For 9 crystals that contain tungsten, the Poisson's ratio, transverse speed of sound and density were obtained from PET-MAD-S 1.6+D3(BJ) calculations in UPET 0.3.1 and are collected in the following table.

| crystal | Poisson's ratio | transverse speed of sound (km/s) | density (g/cm³) |
|---|---|---|---|
| AlInAg2W4O16 (P2) | 0.346 | 2.21 | 7.81 |
| Ga3In3WO12 (R3) | 0.361 | 2.66 | 7.24 |
| Ba3WO6 (R-3) | 0.376 | 2.01 | 6.30 |
| Cs2NbW2SbO12 (C2/m) | 0.215 | 3.68 | 6.26 |
| Al3Ga3WO12 (R3) | 0.302 | 4.10 | 6.17 |
| Sc3Ga3WO12 (R3) | 0.302 | 3.58 | 5.85 |
| LiWBiO6 (Imma) | 0.211 | 3.49 | 5.82 |
| Mg3WO6 (R-3) | 0.286 | 3.65 | 5.45 |
| LiWAsO6 (Imma) | 0.211 | 4.43 | 5.08 |

A tendency for the density to be higher in crystals whose Poisson's ratio is higher can be seen in the table. An exception is found for Ba3WO6 and AlInAg2W4O16. The Poisson's ratio of Ba3WO6 is higher (0.376 against 0.346), yet its density is lower (6.30 g/cm³ against 7.81 g/cm³).